## Fermi velocity and density of states near the Fermi level for a set of crystals of three elements

For 11 crystals of three elements, the Fermi velocity and density of states near the Fermi level were calculated with LDA (VWN) using FLEUR. The results are given below. Prior to these calculations, the structures were relaxed with PBEsol. Unlike the other columns, the mean atomic mass follows directly from the formula.

| crystal | mean Fermi velocity (×10⁵ m/s) | mean atomic mass (u) | DOS within 0.2 eV of the Fermi level (states/eV per atom) |
|---|---|---|---|
| ZrNbN2 (P4/mmm) | 8.842 | 53.0 | 0.4 |
| Hf2CN (P4/mmm) | 8.947 | 95.7 | 0.2 |
| CoNiSi2 (P4/mmm) | 4.213 | 43.4 | 0.5 |
| FeNi2Pt (Pmmm) | 2.559 | 92.1 | 1.1 |
| TiCrC2 (R-3m) | 2.875 | 31.0 | 0.5 |
| CdHgSb (half-Heusler) | 8.518 | 144.9 | 0.5 |
| CdCuSb (half-Heusler) | 8.802 | 99.2 | 0.3 |
| MnCr2Co (P3m1) | 2.286 | 54.5 | 1.4 |
| NiPdSi (half-Heusler) | 6.949 | 64.4 | 0.6 |
| TiAlCu2 (P4mm) | 3.749 | 50.5 | 0.6 |
| ZrWN2 (P-3m1) | 3.980 | 75.8 | 0.3 |

Of the crystals listed, MnCr2Co has the highest density of states near the Fermi level (1.4 states/eV per atom) and Hf2CN the lowest density of states near the Fermi level (0.2 states/eV per atom). Crystals with a higher Fermi velocity tend to have a lower density of states near the Fermi level. The tendency does not hold for CdHgSb and ZrWN2. Although CdHgSb has the higher Fermi velocity, 8.518 ×10⁵ m/s compared with 3.980 ×10⁵ m/s, its density of states near the Fermi level of 0.5 states/eV per atom is higher than the 0.3 states/eV per atom of ZrWN2. The tendency also fails for NiPdSi relative to TiCrC2. With a higher Fermi velocity of 6.949 ×10⁵ m/s compared with 2.875 ×10⁵ m/s, NiPdSi nevertheless shows a higher density of states near the Fermi level, 0.6 states/eV per atom against 0.5 states/eV per atom. Averaged over the 3 crystals that contain nitrogen, the density of states near the Fermi level is 0.3 states/eV per atom, against 0.7 states/eV per atom for the rest.